The table lists the formation energy and band gap of 17 crystals that contain sulfur, calculated with PBE+D3(BJ) in ABINIT. PBE+D3(BJ) usually underestimates band gaps compared with measurement.

| crystal | structure | formation energy (eV/atom) | band gap (eV) |
|---|---|---|---|
| BiSBr | Pnma | -0.74 | 1.881 |
| Bi4S4Br3Cl | Pm | -0.75 | 1.849 |
| Bi4S4BrCl3 | Pm | -0.78 | 1.804 |
| BiSCl | Pnma | -0.80 | 1.778 |
| GaS | P6_3mc | -0.73 | 1.543 |
| GaS | R3m | -0.73 | 1.510 |
| SiS2 | CdI2 type | -0.72 | 1.321 |
| Ga3InSe2S2 | P3m1 | -0.60 | 0.938 |
| GeSnS4 | P2/m | -0.42 | 0.812 |
| InS | C2/m | -0.60 | 0.735 |
| Ga4Te2SeS | P3m1 | -0.43 | 0.479 |
| In8Te2Se3S3 | Pm | -0.46 | 0.443 |
| Sb4Te2SeS3 | Pm | -0.28 | 0.393 |
| Ga4TeSe2S | R3m | -0.51 | 0.368 |
| InS | NiAs type | -0.49 | 0.000 |
| GaS | rock salt | -0.53 | 0.000 |
| GaS | zinc blende | -0.27 | 0.000 |

There is a general tendency for the band gap to be smaller where the formation energy is higher. Compare GeSnS4 (formation energy -0.42 eV/atom, band gap 0.812 eV) with GaS (rock salt) (formation energy -0.53 eV/atom, band gap 0.000 eV). The formation energy is higher for GeSnS4, but the band gap is larger, contrary to the tendency.

The tendency is also broken by BiSBr and BiSCl. Although the formation energy of BiSBr is higher, at -0.74 eV/atom against -0.80 eV/atom, its band gap of 1.881 eV is larger than the 1.778 eV of BiSCl. Averaged over the 4 crystals that contain bismuth, the band gap is 1.828 eV, compared with 0.657 eV for the rest.